Calculated bulk modulus, shear modulus, formation energy and mean nearest-neighbour distance for crystals that contain copper

Here we collect 9 crystals that contain copper. For each, the bulk modulus, shear modulus, formation energy and mean nearest-neighbour distance were calculated with PET-OMat-S, using UPET.

```
crystal       structure  bulk modulus (GPa)  shear modulus (GPa)  formation energy (eV/atom)  mean nearest-neighbour distance (Å)
CoNi4Cu5          P-6m2                 176                   71                        0.05                               2.4962
CaHfCu10         P6/mmm                 114                   46                       -0.06                               2.5401
TiNbAl2Cu4       P4/mmm                 141                   47                       -0.20                               2.6066
InTlCu2Se2S2        P-4                  53                   21                       -0.35                               2.4184
Co9Cu5             P3m1                 169                   71                        0.08                               2.4634
In2CuAuSn6           C2                  48                   13                       -0.06                               2.8095
Ta2Cu            P4/mmm                 165                   37                        0.69                               2.6010
Co7Cu3             P3m1                 171                   75                        0.08                               2.4548
Cu5Au2             C2/m                 135                   25                       -0.01                               2.5816
```

Crystals with a higher bulk modulus mostly have a higher formation energy as well, although this is a tendency rather than a strict rule. Not every pair follows this. Although CoNi4Cu5 has a higher bulk modulus than Ta2Cu (176 GPa against 165 GPa), its formation energy is lower (0.05 eV/atom against 0.69 eV/atom).

It is worth remembering that not all crystals considered here are known to be makeable. Calculations of this kind cannot settle that, and some exist only on paper.